**Calculated volume per atom and Debye temperature for crystals that contain germanium**

For 10 crystals that contain germanium, volume per atom and Debye temperature were calculated with LDA in GPAW 26.7.0, and the table gives the results.

```
crystal               volume per atom (Å³)  elastic Debye temperature (K)
Be2Ge (antifluorite)                  12.4                          533.3
WSiGe (I4mm)                          13.9                          532.7
NbGe (rock salt)                      17.1                          358.4
CaScGeH (P-6m2)                       18.1                          354.5
GeS (R3m)                             18.7                          384.2
SrScGeH (P-6m2)                       19.5                          334.8
BaScGeH (P-6m2)                       21.2                          295.3
GeTe (rock salt)                      25.0                          302.7
SiGe2Pb (P-4m2)                       25.2                          257.5
SiGeSn2 (Pmm2)                        26.8                          281.9
```

The Debye temperature is highest for Be2Ge and lowest for SiGe2Pb. Crystals with a higher Debye temperature mostly have a smaller volume per atom.

The tendency fails for GeS and NbGe: Debye temperature 384.2 K against 358.4 K, volume per atom 18.7 Å³ against 17.1 Å³. The crystal with the higher Debye temperature, GeS, has the larger volume per atom. For CaScGeH 354.5 K, SrScGeH 334.8 K, BaScGeH 295.3 K, which differ only in one element from the same group, the Debye temperature falls steadily.